A table of maximum zone-centre phonon frequency without LO shift, mean nearest-neighbour distance and density for crystals of space group P4/mmm

Take 18 crystals of space group P4/mmm. Their maximum zone-centre phonon frequency without LO shift, mean nearest-neighbour distance and density were worked out with LDA in SIESTA 5.4.2, and that is what the table shows.

| crystal | max. phonon at Γ, no LO shift (cm⁻¹) | mean nearest-neighbour distance (Å) | density (g/cm³) |
|---|---|---|---|
| Sr2ZrPbO6 | 815.25 | 2.228 | 6.65 |
| Sr2TaBiO6 | 808.64 | 2.209 | 7.41 |
| TaAlPb2O6 | 763.59 | 2.066 | 10.08 |
| Ba2TiPbO6 | 749.73 | 2.162 | 7.49 |
| Mn2GaNiN | 697.92 | 2.004 | 8.17 |
| ScAlN2 | 654.33 | 2.131 | 4.27 |
| WGeO4 | 650.44 | 2.082 | 9.32 |
| Ca2MgPN | 613.75 | 2.375 | 2.78 |
| TiNiSi2 | 425.81 | 2.548 | 5.58 |
| LiZn | 424.31 | 2.551 | 4.70 |
| Al2CoMo | 386.82 | 2.483 | 6.77 |
| FeNi | 313.71 | 2.425 | 9.21 |
| TaNbGe2 | 275.76 | 2.587 | 10.03 |
| NiRu | 249.36 | 2.541 | 11.40 |
| ScHfCu2 | 235.01 | 2.720 | 9.28 |
| InCu2Au | 220.10 | 2.699 | 12.51 |
| NiAu2Sn | 184.68 | 2.788 | 14.89 |
| TlAgI2 | 115.19 | 3.304 | 8.07 |

If you run down the column, Sr2ZrPbO6 has the highest maximum zone-centre phonon frequency without LO shift at 815.25 cm⁻¹, and TlAgI2 has the lowest at 115.19 cm⁻¹. On the whole, the higher the maximum zone-centre phonon frequency without LO shift, the smaller the mean nearest-neighbour distance, as a rule rather than without fail. An exception is Sr2ZrPbO6: its maximum zone-centre phonon frequency without LO shift is higher than that of Mn2GaNiN (815.25 cm⁻¹ against 697.92 cm⁻¹), yet its mean nearest-neighbour distance is larger (2.228 Å against 2.004 Å). Likewise, if you compare Sr2TaBiO6 with WGeO4, you find that the maximum zone-centre phonon frequency without LO shift of Sr2TaBiO6 is higher, at 808.64 cm⁻¹ versus 650.44 cm⁻¹, but the mean nearest-neighbour distance of Sr2TaBiO6 (2.209 Å) is larger than that of WGeO4 (2.082 Å). The mean maximum zone-centre phonon frequency without LO shift is 757.53 cm⁻¹ for the 5 crystals that contain oxygen and 368.98 cm⁻¹ for all the rest.